Calculated surface energy, maximum atomic spin moment and work function for films with (110) faces

For 12 films with (110) faces, the surface energy, maximum atomic spin moment and work function were computed at the LDA level in VASP and are listed here.

| crystal | crystal structure | film | surface energy (J/m²) | max. spin moment of an atom (μB) | work function (eV) |
|---|---|---|---|---|---|
| MnRhP4(110) | P2/m | 9.7 Å | 1.68 | 0.40 | 5.3 |
| CeTe(110) | CsCl type | 10.6 Å | 0.77 | 1.13 | 3.1 |
| Co2Ni2Pd(110) | I4mm | 7.1 Å | 2.55 | 1.86 | 5.2 |
| Fe2CoCu(110) | Pmmm | 8.0 Å | 2.64 | 2.35 | 5.4 |
| MnCrGa2(110) | Heusler | 6.2 Å | 1.86 | 2.52 | 4.9 |
| FeCoRuSi(110) | F-43m | 4.0 Å | 2.46 | 2.60 | 5.1 |
| FeCo(110) | CsCl type | 15.6 Å | 2.80 | 2.70 | 5.2 |
| FeNi2Pt(110) | Pmmm | 6.2 Å | 2.25 | 2.84 | 5.6 |
| MnIr(110) | P4/mmm | 3.7 Å | 3.63 | 2.98 | 5.4 |
| MnZn2Ni(110) | P4/mmm | 5.6 Å | 2.02 | 3.08 | 4.8 |
| TiMnCo2(110) | Heusler | 6.0 Å | 2.57 | 3.09 | 4.8 |
| MnS(110) | rock salt | 6.8 Å | 0.95 | 3.48 | 4.6 |

Sorting the crystals by work function did not bring the maximum atomic spin moment into any clear order. MnRhP4(110) and Co2Ni2Pd(110) had nearly the same work function (5.3 eV and 5.2 eV) but clearly different maximum atomic spin moments (0.40 μB and 1.86 μB). Of the crystals in the table, MnS(110) had the largest maximum atomic spin moment (3.48 μB) and MnRhP4(110) the smallest maximum atomic spin moment (0.40 μB).